Films that contain nitrogen: density of states near the Fermi level, work function and surface energy

The 9 films that contain nitrogen in the table below are compared by their density of states near the Fermi level, work function and surface energy, which were computed with GPAW at the PBE level.

```json
[
  {"crystal": "HfWN2(11-20)", "crystal structure": "P-6m2", "film": "7.3 Å", "DOS within 0.2 eV of the Fermi level (states/eV per atom)": 0.29, "work function (eV)": 3.0, "surface energy (J/m²)": 0.89},
  {"crystal": "Ti2NbN3(001)", "crystal structure": "I4/mmm", "film": "19.4 Å", "DOS within 0.2 eV of the Fermi level (states/eV per atom)": 0.45, "work function (eV)": 3.2, "surface energy (J/m²)": 1.28},
  {"crystal": "Nb2CN(11-20)", "crystal structure": "P3m1", "film": "5.0 Å", "DOS within 0.2 eV of the Fermi level (states/eV per atom)": 0.38, "work function (eV)": 3.9, "surface energy (J/m²)": 1.32},
  {"crystal": "Zr3CN2(010)", "crystal structure": "Immm", "film": "9.3 Å", "DOS within 0.2 eV of the Fermi level (states/eV per atom)": 0.24, "work function (eV)": 2.5, "surface energy (J/m²)": 1.42},
  {"crystal": "Zr2CN(110)", "crystal structure": "P4/mmm", "film": "7.0 Å", "DOS within 0.2 eV of the Fermi level (states/eV per atom)": 0.28, "work function (eV)": 3.0, "surface energy (J/m²)": 1.46},
  {"crystal": "ZrTiN2(11-20)", "crystal structure": "P-6m2", "film": "4.6 Å", "DOS within 0.2 eV of the Fermi level (states/eV per atom)": 0.69, "work function (eV)": 3.5, "surface energy (J/m²)": 2.40},
  {"crystal": "Zr2HfN3(10-10)", "crystal structure": "P-3m1", "film": "5.6 Å", "DOS within 0.2 eV of the Fermi level (states/eV per atom)": 0.49, "work function (eV)": 3.8, "surface energy (J/m²)": 2.48},
  {"crystal": "TaMoN2(11-20)", "crystal structure": "P6_3/mmc", "film": "7.3 Å", "DOS within 0.2 eV of the Fermi level (states/eV per atom)": 0.64, "work function (eV)": 4.0, "surface energy (J/m²)": 2.66},
  {"crystal": "Hf2CN(100)", "crystal structure": "C2/m", "film": "4.9 Å", "DOS within 0.2 eV of the Fermi level (states/eV per atom)": 0.47, "work function (eV)": 3.5, "surface energy (J/m²)": 3.40}
]
```

The density of states near the Fermi level and the work function appear to be linked, since a higher density of states near the Fermi level generally comes with a larger work function in this set. ZrTiN2(11-20) does not follow this trend, however: its density of states near the Fermi level is higher than that of Nb2CN(11-20) (0.69 states/eV per atom against 0.38 states/eV per atom), yet its work function, 3.5 eV, is smaller than the 3.9 eV of Nb2CN(11-20). At 0.69 states/eV per atom, the density of states near the Fermi level of ZrTiN2(11-20) is the highest in the table, whereas Zr3CN2(010) has the lowest density of states near the Fermi level, with 0.24 states/eV per atom. The mean density of states near the Fermi level of the other crystals is 0.51 states/eV per atom, while the 4 that contain carbon reach a mean of 0.34 states/eV per atom.